# Calculated effective hole mass and minimum direct gap for crystals of space group P2_1/c that contain oxygen

This table gives calculated values of the effective hole mass and minimum direct gap for 8 crystals of space group P2_1/c that contain oxygen, obtained with r2SCAN in VASP 6.6.1. Unlike the calculated properties, the mean atomic mass requires nothing beyond the formula.

| crystal | hole mass (mₑ) | minimum direct gap (eV) | mean atomic mass (u) |
|---|---|---|---|
| LaLuAl2O6 | 1.46 | 3.9 | 46.38 |
| YTaO4 | 3.21 | 3.2 | 55.64 |
| Ba2Bi2O5 | 1.46 | 2.4 | 85.85 |
| Ge2O3 | 1.72 | 2.3 | 38.65 |
| V2O5 | 3.49 | 1.9 | 25.98 |
| Na2Zn2O3 | 0.77 | 1.6 | 32.11 |
| Pb2O3 | 2.23 | 1.5 | 92.48 |
| Sb2O5 | 1.20 | 1.0 | 46.22 |

The minimum direct gap ranges from 1.0 eV for Sb2O5 to 3.9 eV for LaLuAl2O6. Knowing the effective hole mass of a crystal in this table does not allow a useful estimate of its minimum direct gap.